This table gives ionisation energy, minimum direct gap and surface energy for 10 films with (100) faces. Calculations done in VASP at the PBE level.

```
crystal,crystal structure,film,ionisation energy (eV),minimum direct gap (eV),surface energy (J/m²)
Mg3Br4F2(100),I4/mmm,11.8 Å,7.250,3.413,0.1
Al4GaP5(100),I-4m2,3.9 Å,5.959,2.311,0.7
YTaO4(100),I-4m2,6.0 Å,5.574,1.938,0.8
PbSbBrO2(100),I4mm,7.9 Å,5.502,1.954,0.3
Sr2MgWO6(100),I4/m,11.3 Å,5.353,2.117,1.2
InCuSe2(100),Pmn2_1,4.1 Å,4.927,0.510,0.2
Al3Sb2P(100),I-4m2,8.5 Å,4.832,0.859,0.6
In3SbP2(100),I-4m2,6.6 Å,4.689,0.620,0.5
CsNa2BO3(100),Pmmn,8.8 Å,3.956,1.741,0.6
Sc5GaN6(100),C2/m,20.3 Å,3.521,0.213,1.1
```

For ionisation energy, Mg3Br4F2(100) is at the top with 7.250 eV and Sc5GaN6(100) at the bottom with 3.521 eV. Crystals with a larger minimum direct gap mostly have a higher ionisation energy too. Not without exceptions. CsNa2BO3(100) and InCuSe2(100) go against this. Minimum direct gap: 1.741 eV for CsNa2BO3(100), 0.510 eV for InCuSe2(100). Ionisation energy: 3.956 eV for CsNa2BO3(100), 4.927 eV for InCuSe2(100). So CsNa2BO3(100) has the larger minimum direct gap but the lower ionisation energy.